Computed effective electron mass, effective hole mass and minimum direct gap for a set of crystals that contain carbon

The table lists the effective electron mass, effective hole mass and minimum direct gap of 8 crystals that contain carbon, calculated with HSE06+D3(BJ) in the unnamed code. These calculations were performed on structures previously relaxed with r2SCAN+D3(BJ). The mean atomic mass was not calculated but followed directly from the formula of each crystal.

| crystal | structure | electron mass (mₑ) | hole mass (mₑ) | mean atomic mass (u) | minimum direct gap (eV) |
|---|---|---|---|---|---|
| CO2 | Pnma | 0.746 | 3.471 | 14.67 | 8.520 |
| Te2C | Pnma | 0.793 | 0.588 | 89.07 | 1.530 |
| H3C4S2NO | P-1 | 0.985 | 0.767 | 13.20 | 1.906 |
| Se2C | Pnma | 1.192 | 1.073 | 56.65 | 3.011 |
| SnH20Se2C8Cl4 | P2_1/c | 1.702 | 3.009 | 15.28 | 3.715 |
| H2Se6C7 | P-1 | 2.265 | 1.278 | 37.33 | 1.787 |
| H8C16S3 | P2_12_12_1 | 3.663 | 4.244 | 10.98 | 3.685 |
| H2C7O6 | P-1 | 4.493 | 1.732 | 12.14 | 3.255 |

Among these crystals, the minimum direct gap reached its maximum of 8.520 eV for CO2 and its minimum of 1.530 eV for Te2C. On the whole, the effective hole mass and the minimum direct gap rose together: crystals whose effective hole mass was larger mostly also had a larger minimum direct gap. An exception was H2Se6C7, whose effective hole mass of 1.278 mₑ exceeded the 0.767 mₑ of H3C4S2NO, while its minimum direct gap of 1.787 eV was smaller than the 1.906 eV of H3C4S2NO.